Calculated mean nearest-neighbour distance and formation energy of crystals of four elements

The table below lists 12 crystals of four elements with their mean nearest-neighbour distance and formation energy. All values were calculated with PBE in VASP.

| crystal | structure | mean nearest-neighbour distance (Å) | formation energy (eV/atom) |
|---|---|---|---|
| TiBeCdPb2 | P4/nmm | 2.71 | 0.36 |
| SrCu4TeC | R3m | 2.38 | 0.17 |
| GeSnSb4Te8 | P1 | 2.87 | -0.07 |
| Ag3Bi2PSe6 | P-3m1 | 2.84 | -0.13 |
| Nb3Co2NiRu6 | Pmm2 | 2.67 | -0.17 |
| AlGa6Sb4As3 | R3m | 2.56 | -0.21 |
| VCrW2N4 | P2/m | 2.11 | -0.48 |
| NbVMoSi6 | P2 | 2.52 | -0.49 |
| Al3CoNiRu | P3m1 | 2.50 | -0.65 |
| LaSc2AlN4 | P2/m | 2.20 | -1.25 |
| Mn2BiSbO6 | R3 | 2.03 | -1.43 |
| ScTaN2O | Cmmm | 1.96 | -1.90 |

If you compare pairs of crystals, the one with the higher formation energy mostly also has the larger mean nearest-neighbour distance. Compare SrCu4TeC with Nb3Co2NiRu6: SrCu4TeC has a higher formation energy (0.17 eV/atom versus -0.17 eV/atom), and still its mean nearest-neighbour distance of 2.38 Å is smaller than the 2.67 Å of Nb3Co2NiRu6. Among these crystals, GeSnSb4Te8 has the largest mean nearest-neighbour distance (2.87 Å) and ScTaN2O the smallest (1.96 Å). Some of these crystals exist only on paper, and calculations of this kind do not show whether they can be made.